## Computed formation energy, density, density of states near the Fermi level and mean nearest-neighbour distance of crystals of space group R-3m

The values in this table are formation energy, density, density of states near the Fermi level and mean nearest-neighbour distance for 12 crystals of space group R-3m, calculated in GPAW 26.7.0 at the PBEsol level.

```
crystal     formation energy (eV/atom)  density (g/cm³)  DOS within 0.2 eV of the Fermi level (states/eV per atom)  mean nearest-neighbour distance (Å)
CdPbTe2                         -0.302            7.997                                                       0.14                                3.057
BaAg2Pb                         -0.222            8.115                                                       0.32                                3.006
InAg                             0.007            9.249                                                       0.37                                2.922
Ag2Bi                            0.163           10.952                                                       0.31                                2.878
CuSbTe2                         -0.025            7.477                                                       0.34                                2.837
Li4GaIn2Sb                      -0.323            5.059                                                       0.31                                2.812
MgAu                            -0.365            9.934                                                       0.33                                2.789
Nb2WMo2                         -0.090           11.541                                                       0.53                                2.734
Nb3Al                           -0.133            7.471                                                       0.83                                2.730
ZrHfSe4                         -1.065            7.704                                                       0.35                                2.662
Co3Ge2Se2                       -0.162            7.970                                                       0.66                                2.349
ScTiC2                          -0.571            4.390                                                       0.43                                2.199
```

Crystals with a larger mean nearest-neighbour distance tend to have a lower density of states near the Fermi level, though this is a tendency rather than a strict rule. An example that does not fit is InAg against Li4GaIn2Sb: 2.922 Å against 2.812 Å in mean nearest-neighbour distance, but 0.37 states/eV per atom against 0.31 states/eV per atom in density of states near the Fermi level, so the density of states near the Fermi level of InAg is higher. Another exception shows up when Nb3Al is compared with ScTiC2. The mean nearest-neighbour distance of Nb3Al is larger, 2.730 Å against 2.199 Å, yet its density of states near the Fermi level is higher: 0.83 states/eV per atom for Nb3Al and 0.43 states/eV per atom for ScTiC2. Compare Nb2WMo2 with Nb3Al: the mean nearest-neighbour distance is 2.734 Å versus 2.730 Å, nearly equal, but the density of states near the Fermi level is 0.53 states/eV per atom versus 0.83 states/eV per atom.